For 7 crystals that contain copper, I calculated the densities of states near the Fermi level with LDA as implemented in PySCF 2.15.1. The results are collected in the following table. Prior to these calculations, the crystal structures were relaxed with PBE+D3(BJ). Note on the mean atomic mass: it follows from the formula and does not depend on the calculations.

<table>
<tr><th>crystal</th><th>structure</th><th>DOS within 0.2 eV of the Fermi level (states/eV per atom)</th><th>mean atomic mass (u)</th></tr>
<tr><td>CuBiTe2</td><td>P-4m2</td><td>0.1</td><td>131.9</td></tr>
<tr><td>CuSbTe2</td><td>P-4m2</td><td>0.2</td><td>110.1</td></tr>
<tr><td>InCuSeS</td><td>P3m1</td><td>0.2</td><td>72.3</td></tr>
<tr><td>CuSbSe2</td><td>P4mm</td><td>0.2</td><td>85.8</td></tr>
<tr><td>CuSnO2</td><td>P4mm</td><td>0.4</td><td>53.6</td></tr>
<tr><td>CuSe</td><td>rock salt</td><td>0.5</td><td>71.3</td></tr>
<tr><td>CuSe</td><td>P4/nmm</td><td>0.7</td><td>71.3</td></tr>
</table>

Looking at the densities of states near the Fermi level and mean atomic masses together, a higher density of states near the Fermi level is mostly accompanied by a lower mean atomic mass. The tendency does not hold for CuSe (P4/nmm) and CuSnO2. The density of states near the Fermi level of CuSe (P4/nmm) is higher (0.7 states/eV per atom, against 0.4 states/eV per atom for CuSnO2). Its mean atomic mass is higher (71.3 u, against 53.6 u). The lowest density of states near the Fermi level in this set is that of CuBiTe2 (0.1 states/eV per atom), and the highest is that of CuSe (P4/nmm) (0.7 states/eV per atom).